The following 17 films with (001) faces are shown with work function and maximum atomic spin moment. The calculations used LDA and were run in SIESTA 5.4.2. The structures were not relaxed with the method used here. They were relaxed with PBEsol first.

```
crystal        crystal structure                    film  work function (eV)  max. spin moment of an atom (μB)
Co3Se4(001)                 C2/m                   5.3 Å               5.094                             0.181
MnGaFeAs(001)               P2_1                  14.0 Å               4.592                             2.541
Cr3Se4(001)                 C2/m                  11.2 Å               4.944                             3.504
FeCo2Pd2(001)               C2/m                  10.4 Å               4.801                             2.846
KFeCl3(001)                 Pnma                  14.2 Å               4.236                             3.472
Co2Ni3(001)                 Immm                  18.4 Å               4.290                             1.819
GaMo4S8(001)               F-43m                   4.8 Å               4.890                             0.000
CoRuSiGe(001)               P2_1                   4.7 Å               4.881                             0.661
CoPt(001)                      –  9 Å, Pt at the surface               5.383                             1.880
MnSe2(001)                  Pa-3                   8.7 Å               4.933                             3.239
NiCu(001)                   C2/m                   7.7 Å               4.601                             0.229
NiPd(001)                   C2/m                   8.6 Å               5.185                             0.807
SrNiO2(001)                 Cmcm                   3.7 Å               3.236                             0.716
CoRuSi2(001)                P2_1                  13.7 Å               4.686                             0.316
Fe2Si(001)                I4/mmm                  17.6 Å               4.562                             2.241
Co5Ni(001)                  P2/m                   6.0 Å               5.198                             1.645
Co2PdPt(001)                   –  9 Å, Pd at the surface               5.002                             1.887
```

The maximum atomic spin moment is largest for Cr3Se4(001) (3.504 μB) and smallest for GaMo4S8(001) (0.000 μB). The maximum atomic spin moment does not follow the work function in any clear way. KFeCl3(001) and Co2Ni3(001) nearly match in work function, at 4.236 eV and 4.290 eV. They differ clearly in maximum atomic spin moment, at 3.472 μB and 1.819 μB.